The table that follows gives calculated values of effective electron mass, volume per atom, effective hole mass and density for 6 crystals that contain arsenic. All calculations were run in VASP with PBE.

```
crystal         structure  electron mass (mₑ)  volume per atom (Å³)  hole mass (mₑ)  density (g/cm³)
Ba3Zn3As2TeO14       P321               0.409                  15.7             3.8             5.09
Al5B2As5P2            R3m               0.112                  20.1             0.2             3.50
Al4AsP3             P-43m               0.304                  21.5             0.3             2.66
Al4Ga3As6P             Cm               0.081                  23.2             0.2             4.08
Al4SbAsP2            Amm2               0.286                  23.7             0.3             3.22
GaIn2AsP2            Imm2               0.028                  25.5             0.1             4.73
```

The largest volume per atom in the table, 25.5 Å³, belongs to GaIn2AsP2, whereas Ba3Zn3As2TeO14 has the smallest, 15.7 Å³. The table shows a general tendency for the effective electron mass to decrease with increasing volume per atom, even if individual crystals depart from it. Counter to this trend, the volume per atom of Al4AsP3 (21.5 Å³) is larger than that of Al5B2As5P2 (20.1 Å³), and yet the effective electron mass of Al4AsP3 (0.304 mₑ) is larger than that of Al5B2As5P2 (0.112 mₑ).